For 13 crystals that contain platinum, we worked out the mean nearest-neighbour distance and density. The method was PBE, and the program was VASP 6.6.1. The table shows the values.

```
crystal              mean nearest-neighbour distance (Å)  density (g/cm³)
CoPtSi2 (Pmn2_1)                                   2.341             9.48
CoPtRuSi6 (I4mm)                                   2.384             6.56
Al7Co4Pt (Pmmm)                                    2.431             5.69
Pt2MoSnS8 (C2/m)                                   2.431             5.37
CoPt3Ge4 (Pm)                                      2.454            12.20
Fe3Ni2Pt (Cmmm)                                    2.536            10.86
LaPtSi3 (I4mm)                                     2.588             7.50
NiPtRu2 (P4mm)                                     2.629            13.95
Pt2RuTe6 (C2/m)                                    2.676             9.06
Cu3Pt7 (C2)                                        2.701            17.53
AuPd3Pt (Pmmm)                                     2.785            14.92
Pt3Ir (Cu3Au type)                                 2.788            21.06
LaPt2 (cubic Laves)                                2.938            14.49
```

The mean nearest-neighbour distance and the density tend to rise together. A crystal with a larger mean nearest-neighbour distance usually has a higher density too. An exception is Pt2RuTe6. Its mean nearest-neighbour distance is larger than that of CoPt3Ge4, at 2.676 Å against 2.454 Å. Its density is lower, though, at 9.06 g/cm³ against 12.20 g/cm³. Al7Co4Pt and CoPtSi2 are also an exception. Al7Co4Pt has the larger mean nearest-neighbour distance (2.431 Å against 2.341 Å), but its density is lower (5.69 g/cm³ against 9.48 g/cm³). Compare Pt2MoSnS8 and CoPt3Ge4. Their mean nearest-neighbour distance is nearly equal, at 2.431 Å and 2.454 Å. Their density differs clearly, at 5.37 g/cm³ and 12.20 g/cm³.